Calculated electron affinity and surface energy for films that contain indium

Calculations with PBEsol in SIESTA were carried out for 19 films that contain indium. The table lists the resulting electron affinity and surface energy.

<table>
<tr><th>crystal</th><th>crystal structure</th><th>film</th><th>electron affinity (eV)</th><th>surface energy (J/m²)</th></tr>
<tr><td>LiInTe2(11-20)</td><td>P3m1</td><td>11.3 Å</td><td>4.360</td><td>0.27</td></tr>
<tr><td>GaInTl2Se4(110)</td><td>P2/m</td><td>17.0 Å</td><td>4.400</td><td>0.28</td></tr>
<tr><td>In5As3N2(11-20)</td><td>R3m</td><td>4.0 Å</td><td>3.696</td><td>0.37</td></tr>
<tr><td>InSb(11-20)</td><td>wurtzite</td><td>4.7 Å</td><td>3.535</td><td>0.38</td></tr>
<tr><td>InCuTeS(11-20)</td><td>R3m</td><td>6.3 Å</td><td>4.678</td><td>0.40</td></tr>
<tr><td>GaInSb2(11-20)</td><td>P3m1</td><td>6.7 Å</td><td>4.289</td><td>0.45</td></tr>
<tr><td>In3Sb2As(11-20)</td><td>P3m1</td><td>9.0 Å</td><td>3.793</td><td>0.45</td></tr>
<tr><td>GaIn4Sb5(11-20)</td><td>R3m</td><td>9.1 Å</td><td>3.745</td><td>0.46</td></tr>
<tr><td>InAlSb2(11-20)</td><td>P3m1</td><td>8.9 Å</td><td>3.761</td><td>0.47</td></tr>
<tr><td>Ga2InSb3(11-20)</td><td>P3m1</td><td>6.6 Å</td><td>4.483</td><td>0.53</td></tr>
<tr><td>AlIn2P3(010)</td><td>Imm2</td><td>12.2 Å</td><td>3.908</td><td>0.74</td></tr>
<tr><td>Ga4InP5(11-20)</td><td>R3m</td><td>7.8 Å</td><td>4.023</td><td>0.81</td></tr>
<tr><td>InAgO2(11-20)</td><td>R-3m</td><td>9.8 Å</td><td>4.594</td><td>1.04</td></tr>
<tr><td>Sc3AlInN5(010)</td><td>Cm</td><td>8.9 Å</td><td>2.517</td><td>1.22</td></tr>
<tr><td>MgAlInO4(11-20)</td><td>R3m</td><td>8.2 Å</td><td>3.825</td><td>1.41</td></tr>
<tr><td>AlInO3(11-20)</td><td>R3c</td><td>10.3 Å</td><td>4.802</td><td>1.52</td></tr>
<tr><td>LiInO2(11-20)</td><td>R-3m</td><td>6.4 Å</td><td>4.011</td><td>1.55</td></tr>
<tr><td>ScInN2(11-20)</td><td>R-3m</td><td>8.1 Å</td><td>3.746</td><td>2.34</td></tr>
<tr><td>Sc3In2N5(100)</td><td>C2/m</td><td>18.6 Å</td><td>3.301</td><td>3.07</td></tr>
</table>

Across these crystals, the surface energy gave no useful indication of the electron affinity.